The following 16 crystals that contain cadmium are listed with their band gap, volume per atom and formation energy, as calculated with PBE in the program Quantum ESPRESSO. Unlike the other columns, the mean atomic mass is not calculated but taken from the formula of each crystal.

\begin{tabular}{lrrrr}
\hline
crystal & band gap (eV) & volume per atom (Å³) & formation energy (eV/atom) & mean atomic mass (u) \\
\hline
Al3CdNi12 (P4/mmm) & 0.000 & 11.76 & -0.2904 & 56 \\
CrCd2O4 (I4/mmm) & 0.000 & 11.90 & -1.2345 & 49 \\
ZnCdW2O8 (P2) & 2.930 & 12.32 & -1.8653 & 56 \\
Be3CdS4 (P3m1) & 1.961 & 16.97 & -0.8544 & 33 \\
Ba2CdGeO5 (Pmm2) & 0.000 & 17.31 & -1.8313 & 60 \\
Mg2ZnCdAgAu (P3m1) & 0.000 & 18.79 & -0.2348 & 89 \\
Li6CdCl8 (Fm-3m) & 4.160 & 19.11 & -1.6946 & 29 \\
ScCd3 (P6\_3/mmc) & 0.000 & 21.76 & -0.2260 & 96 \\
Zn3Cd4Se7 (Imm2) & 0.587 & 26.97 & -0.6399 & 86 \\
Mg4CdSe5 (I-4m2) & 1.934 & 27.49 & -1.1223 & 60 \\
Cd3Se2S (P3m1) & 0.525 & 28.59 & -0.6190 & 88 \\
La2GaCd (Amm2) & 0.000 & 29.00 & -0.3942 & 115 \\
Cd3Te2S (I-4m2) & 0.464 & 32.72 & -0.4834 & 104 \\
BeCd2Hg2Te5 (R3m) & 0.000 & 33.88 & -0.2466 & 127 \\
Cd5Hg3Te6SeS (P1) & 0.000 & 34.37 & -0.3544 & 128 \\
Cs2Cd3SeN2 (P6/mmm) & 0.000 & 37.17 & 0.1337 & 89 \\
\hline
\end{tabular}

The volume per atom ranges from 11.76 Å³ for Al3CdNi12 to 37.17 Å³ for Cs2Cd3SeN2. There is a tendency for a higher mean atomic mass to go with a larger volume per atom. One counterexample is Mg2ZnCdAgAu, whose mean atomic mass of 89 u is higher than that of Mg4CdSe5 (60 u), although its volume per atom, 18.79 Å³, is smaller than the 27.49 Å³ of Mg4CdSe5. Al3CdNi12 and Li6CdCl8 also go against the trend. Al3CdNi12 has the higher mean atomic mass of the two, 56 u against 29 u, and still its volume per atom is smaller, with 11.76 Å³ for Al3CdNi12 and 19.11 Å³ for Li6CdCl8. Of the crystals listed, 3 contain oxygen. Their mean volume per atom is 13.84 Å³, while that of the others is 26.04 Å³.